The table below lists the work function, density of states near the Fermi level and surface energy I have calculated so far for 19 films with (100) faces that contain tungsten, using PBE in GPAW 26.7.0.

| crystal | crystal structure | film | work function (eV) | DOS within 0.2 eV of the Fermi level (states/eV per atom) | surface energy (J/m²) |
|---|---|---|---|---|---|
| VWSi4(100) | C2/m | 11.8 Å | 4.33 | 0.64 | 2.29 |
| HfW(100) | Cmmm | 6.7 Å | 3.60 | 1.47 | 2.29 |
| W2Mo3(100) | C2/m | 6.5 Å | 4.12 | 1.09 | 3.16 |
| HfWTe8(100) | P422 | 19.8 Å | 4.84 | 0.54 | 0.15 |
| WMoSi4(100) | Cmmm | 4.6 Å | 4.28 | 0.73 | 2.17 |
| TiW4(100) | C2/m | 12.9 Å | 4.44 | 0.71 | 3.38 |
| CoWP(100) | Pnma | 11.6 Å | 4.94 | 0.79 | 2.85 |
| WGe2(100) | I4/mmm | 6.7 Å | 4.76 | 0.76 | 1.94 |
| TiVW2N2(100) | Imm2 | 8.4 Å | 3.84 | 0.72 | 1.93 |
| NbW2(100) | I4/mmm | 6.4 Å | 4.24 | 0.93 | 3.49 |
| ReW4(100) | C2/m | 19.4 Å | 4.34 | 0.78 | 3.51 |
| Hf3WO8(100) | Cmmm | 10.2 Å | 4.37 | 0.66 | 1.14 |
| RuWO4(100) | Cmmm | 10.2 Å | 5.58 | 0.65 | 1.47 |
| WP(100) | Pnma | 5.8 Å | 5.04 | 0.55 | 2.20 |
| TaW(100) | Cmmm | 11.3 Å | 4.01 | 1.11 | 3.45 |
| IrWO4(100) | Cmmm | 6.6 Å | 5.78 | 0.56 | 1.39 |
| WSiGe(100) | Cmcm | 9.3 Å | 4.40 | 0.53 | 1.88 |
| VW(100) | Cmmm | 6.2 Å | 4.01 | 1.91 | 3.56 |
| WP2(100) | Cmc2_1 | 9.6 Å | 4.79 | 0.61 | 2.34 |

I find the largest work function for IrWO4(100), at 5.78 eV, and the smallest work function for HfW(100), at 3.60 eV. On the whole, a smaller work function is mostly found in the crystals whose density of states near the Fermi level is higher. The trend fails for CoWP(100) and VWSi4(100). CoWP(100) leads in density of states near the Fermi level, 0.79 states/eV per atom to 0.64 states/eV per atom, and yet its work function of 4.94 eV is larger than the 4.33 eV of VWSi4(100). Among the crystals that contain oxygen, 3 in all, the work function averages 5.24 eV, against 4.37 eV for the others. Hf3WO8(100) and RuWO4(100) have nearly the same density of states near the Fermi level (0.66 states/eV per atom and 0.65 states/eV per atom), yet their work function differs clearly, at 4.37 eV against 5.58 eV.